This page gathers band gaps for 10 crystals that contain oxygen. None of these numbers are measured. They come from MGGAC calculations run in VASP 6.6.1. All structures used here were first relaxed with PBEsol. We list the mean atomic mass for reference. It is obtained from the formula alone.

| crystal | mean atomic mass (u) | band gap (eV) |
|---|---|---|
| SiO2 (I-42d) | 20 | 7.0 |
| SiO2 (P3_221) | 20 | 7.0 |
| SiO2 (P4_12_12) | 20 | 6.8 |
| ZrHfMo4O16 (C2/m) | 41 | 3.4 |
| SiO2 (fluorite) | 20 | 3.0 |
| BaTiO3 (Amm2) | 47 | 2.8 |
| PbTiO3 (Amm2) | 61 | 2.1 |
| Hf3NbO8 (Cmmm) | 63 | 0.0 |
| NbSi3O8 (Cmmm) | 25 | 0.0 |
| NbGe3O8 (Cmmm) | 37 | 0.0 |

Crystals that contain niobium (3 of them) have a mean band gap of 0.0 eV, whereas the other crystals average 4.6 eV. Crystals with a higher mean atomic mass tend to have a smaller band gap, though not in every case. Compare BaTiO3 with NbSi3O8: BaTiO3 has a higher mean atomic mass (47 u versus 25 u), and still its band gap of 2.8 eV is larger than the 0.0 eV of NbSi3O8. Another exception is PbTiO3: it has a higher mean atomic mass than NbGe3O8 (61 u versus 37 u), but its band gap is larger (2.1 eV versus 0.0 eV).